For this exercise, 10 crystals that contain chlorine were calculated with LDA in CP2K, and the table gives their shear modulus and band gap.

| crystal | shear modulus (GPa) | band gap (eV) |
|---|---|---|
| CuAsPCl (P3m1) | 19.1 | 0.21 |
| InCl (Cmcm) | 10.4 | 0.54 |
| Bi2PICl2 (Pmn2_1) | 9.7 | 0.80 |
| Ca2BiCl (P3m1) | 10.1 | 0.89 |
| CsCdCl3 (cubic perovskite) | 18.6 | 1.45 |
| Ca2AsCl (P3m1) | 10.8 | 1.59 |
| ZrPCl (P3m1) | 23.5 | 1.60 |
| Ca2PCl (P3m1) | 9.4 | 1.79 |
| BiClO (P4/nmm) | 35.1 | 2.40 |
| CaCl2 (Pnnm) | 11.4 | 5.17 |

If we sort the crystals by shear modulus, the band gap goes up and down without a clear pattern. Averaged over the 4 crystals that contain calcium, the shear modulus is 10.4 GPa, against 19.4 GPa for the remaining crystals.